We calculated the minimum direct gap and effective hole mass of 9 crystals that contain scandium with PW91, using GPAW, and collect the results here. The crystal structures were relaxed beforehand with PBEsol.

| crystal | structure | minimum direct gap (eV) | hole mass (mₑ) |
|---|---|---|---|
| ScNbO4 | P-4m2 | 2.2 | 1.28 |
| ScAl2BiO6 | R32 | 2.5 | 1.22 |
| ScTaO4 | P-4m2 | 3.0 | 1.22 |
| Sc2InN3 | P-3m1 | 2.1 | 0.41 |
| ScGaSi2O7 | C2 | 4.2 | 2.16 |
| Sc2AlGaO6 | R3 | 4.6 | 1.63 |
| Sc2AlN3 | Imm2 | 2.5 | 2.13 |
| ScAlInN3 | I4mm | 1.0 | 0.68 |
| LiScTe2 | R-3m | 1.1 | 0.27 |

On the whole, a larger effective hole mass goes with a larger minimum direct gap, but not in every case. One exception is ScNbO4, with an effective hole mass of 1.28 mₑ and a minimum direct gap of 2.2 eV, compared with ScAl2BiO6, with an effective hole mass of 1.22 mₑ and a minimum direct gap of 2.5 eV. Its effective hole mass is larger, but its minimum direct gap is smaller. Averaged over the 5 crystals that contain oxygen, the effective hole mass is 1.50 mₑ. For the rest of the table it is 0.87 mₑ. Not every crystal here is known to be makeable. Calculations like these cannot show that, and some of the crystals exist only on paper.